**Computed Young's modulus, Fermi velocity and density of states near the Fermi level: crystals of three elements**

Each row of the table below is one of 12 crystals of three elements. The columns give the Young's modulus, Fermi velocity and density of states near the Fermi level, which we calculated with LDA in SIESTA.

```
crystal,structure,Young's modulus (GPa),mean Fermi velocity (×10⁵ m/s),DOS within 0.2 eV of the Fermi level (states/eV per atom)
Li2AlPt,F-43m,113.53,8.8,0.331
ZnNiPt2,C2/m,244.40,3.5,0.892
LiGa2Ru,Heusler,128.48,7.3,0.406
Li2AlPd,F-43m,90.29,8.7,0.356
NbNiPt,Imm2,247.40,4.6,0.674
LiAlCu2,Heusler,139.08,11.3,0.263
TiNbMo2,C2/m,174.90,4.8,1.062
LiGa2Pd,Heusler,86.74,10.8,0.223
HfAlCu2,Heusler,168.96,7.8,0.291
HfNbC2,P4/mmm,537.88,7.1,0.294
Li2CdGe,Heusler,73.22,9.1,0.309
LiGa2Au,Heusler,40.65,10.7,0.263
```

As a rule, a higher Young's modulus went along with a lower Fermi velocity in this table. The rule was a tendency, and it had exceptions. The trend did not hold for every pair. LiAlCu2 had the higher Young's modulus (139.08 GPa against 90.29 GPa), yet its Fermi velocity (11.3 ×10⁵ m/s) was higher than that of Li2AlPd (8.7 ×10⁵ m/s). Among the crystals, 3 contain niobium. Their mean Young's modulus was 320.06 GPa, while the others had a mean Young's modulus of 120.59 GPa. The highest Young's modulus in the table belonged to HfNbC2, with 537.88 GPa, and the lowest to LiGa2Au, with 40.65 GPa.